We calculated the mean nearest-neighbour distance and work function of 13 films with (0001) faces with PBEsol. The calculations were run in the unnamed code. The results are in the table.

| crystal | crystal structure | film | mean nearest-neighbour distance (Å) | work function (eV) |
|---|---|---|---|---|
| MoPb2(0001) | P6_222 | 12.6 Å | 2.851 | 4.180 |
| Al4CoIr2(0001) | R-3m | 19.9 Å | 2.491 | 4.487 |
| WSiGe(0001) | P3_212 | 6.7 Å | 2.528 | 4.428 |
| Lu(0001) | hcp | 8.0 Å | 3.297 | 3.380 |
| Ti4Al3(0001) | P6_3/m | 6.7 Å | 2.730 | 4.420 |
| HfSn2(0001) | P6_222 | 7.6 Å | 2.974 | 4.066 |
| Pt2Sn3(0001) | P6_3/mmc | 6.5 Å | 2.696 | 3.930 |
| BaMo3Te3(0001) | P6_3/m | 6.8 Å | 2.765 | 3.258 |
| HfNi3(0001) | R-3m | 6.3 Å | 2.551 | 4.703 |
| TiNiO3(0001) | R-3 | 13.6 Å | 1.882 | 6.725 |
| Pt2Si3(0001) | P6_3/mmc | 18.1 Å | 2.437 | 4.322 |
| Ti3Ga(0001) | P6_3/mmc | 11.5 Å | 2.742 | 4.206 |
| InAuSn(0001) | R-3m | 15.3 Å | 2.839 | 4.184 |

There is a trend in the table. Crystals with a larger mean nearest-neighbour distance tend to have a smaller work function. An exception is HfSn2(0001). Its mean nearest-neighbour distance is larger than that of BaMo3Te3(0001), at 2.974 Å against 2.765 Å. Its work function is larger, though, at 4.066 eV against 3.258 eV.